We calculated effective electron mass and mean nearest-neighbour distance for 13 crystals of space group C2/m with PBEsol, using VASP 6.6.1, and put the results in the table below.

```
crystal,electron mass (mₑ),mean nearest-neighbour distance (Å)
HfSi2Ge4SnO16,0.3,1.87
ScGa2Cu3O6,0.6,1.88
Sc2AlAg3O6,0.6,1.99
ScInO3,0.4,2.05
Sc2Al2GaN5,0.4,2.08
MgZnCdO3,0.2,2.11
MgZn2O3,0.2,2.12
Mg3ZnW4N8,0.7,2.13
Li2Cu2AgCl5,0.4,2.32
Cd2HgF6,0.4,2.34
Y3In4N7,0.2,2.34
Cs4NiPdAs4,0.6,2.81
KTlPb2I6,0.4,3.24
```

If you try to line up effective electron mass against mean nearest-neighbour distance here, no pattern really shows up. Of all the crystals listed, KTlPb2I6 comes out with the largest mean nearest-neighbour distance, 3.24 Å, while HfSi2Ge4SnO16 has the smallest, 1.87 Å.

Not all of these crystals are known to be makeable. Some exist only on paper, and calculations like these don't settle the question.